### Crystals that contain magnesium: calculated density, formation energy and volume per atom

We report the density, formation energy and volume per atom of 10 crystals that contain magnesium, calculated at the BLYP level with SIESTA 5.4.2. Unlike the other columns, the mean atomic mass is determined by the formula and not by calculation. The densities reported here may be slightly low, since BLYP usually gives volumes somewhat larger than measured.

| crystal | structure | density (g/cm³) | formation energy (eV/atom) | mean atomic mass (u) | volume per atom (Å³) |
|---|---|---|---|---|---|
| MgSiN2 | Pna2_1 | 2.981 | −1.34 | 20.10 | 11.198 |
| MgTi2O5 | Cmc2_1 | 3.442 | −3.23 | 25.00 | 12.063 |
| MgTi2O5 | Pmmn | 3.192 | −3.13 | 25.00 | 13.006 |
| MgTiN2 | P3m1 | 3.617 | −1.52 | 25.05 | 11.499 |
| MgZnSi2N4 | Pc | 3.791 | −1.13 | 25.24 | 11.054 |
| MgZn2O3 | P3m1 | 4.423 | −2.08 | 33.84 | 12.705 |
| CaMgCuS3 | P-62m | 2.774 | −1.20 | 37.35 | 22.361 |
| MgTi3 | Cu3Au type | 3.791 | 0.14 | 41.98 | 18.388 |
| YMg2 | P6/mmm | 2.828 | −0.09 | 45.84 | 26.918 |
| MgZrInIr | F-43m | 9.199 | −0.46 | 105.64 | 19.070 |

On the whole, the data show a positive tendency, with a larger volume per atom mostly found alongside a higher mean atomic mass. Comparing MgZnSi2N4 with MgTi2O5 (Cmc2_1) illustrates a departure from the trend. With a mean atomic mass of 25.24 u against 25.00 u, MgZnSi2N4 might be expected to follow the pattern, yet its volume per atom of 11.054 Å³ is smaller than the 12.063 Å³ found for MgTi2O5 (Cmc2_1).